Here I collect 9 boron-doped crystals together with their maximum gap near the Fermi level, distance to the site's neighbours, maximum atomic spin moment and change in volume per atom. All values come from my own PBEsol calculations in Quantum ESPRESSO.

| crystal | crystal structure | defect | max. gap near the Fermi level (eV) | mean distance to neighbours (Å) | max. spin moment of an atom (μB) | change in volume (%) |
|---|---|---|---|---|---|---|
| Si2GeN4 | I-42d | B-doped, cell of 28 atoms | 3.13 | 1.596 | 0.1 | -2.55 |
| HfSiO4 | F-43m | B-doped, cell of 24 atoms | 4.48 | 1.461 | 0.1 | -3.68 |
| Si3Sn3N8 | Pm | B-doped, cell of 28 atoms | 1.39 | 1.628 | 0.1 | -2.55 |
| Hf2GeO6 | C222 | B-doped, cell of 36 atoms | 3.84 | 1.456 | 0.2 | -5.17 |
| HfSi2SnO8 | I-4m2 | B-doped, cell of 36 atoms | 2.54 | 1.493 | 0.2 | -1.26 |
| SiO2 | P3_221 | B-doped, cell of 27 atoms | 5.54 | 1.466 | 0.2 | -3.71 |
| Ti2Si3C5 | Cm | B-doped, cell of 30 atoms | 0.41 | 2.029 | 0.2 | 1.19 |
| Li2SiO3 | Cmc2_1 | B-doped, cell of 36 atoms | 4.79 | 1.481 | 0.3 | -2.47 |
| Na2GeO3 | Cmc2_1 | B-doped, cell of 36 atoms | 2.25 | 1.486 | 0.3 | -2.85 |

Where the distance to the site's neighbours is larger, the change in volume per atom is mostly larger as well. I would point to B-doped Si3Sn3N8 and B-doped HfSi2SnO8 as a case that goes against this. Although B-doped Si3Sn3N8 has the larger distance to the site's neighbours (1.628 Å, compared with 1.493 Å), its change in volume per atom (-2.55 %) is smaller than that of B-doped HfSi2SnO8 (-1.26 %). Among the 6 crystals that contain oxygen, the change in volume per atom averages -3.19 %. Among the others it averages -1.30 %. At one end of the range in change in volume per atom stands B-doped Ti2Si3C5 with 1.19 %, at the other B-doped Hf2GeO6 with -5.17 %.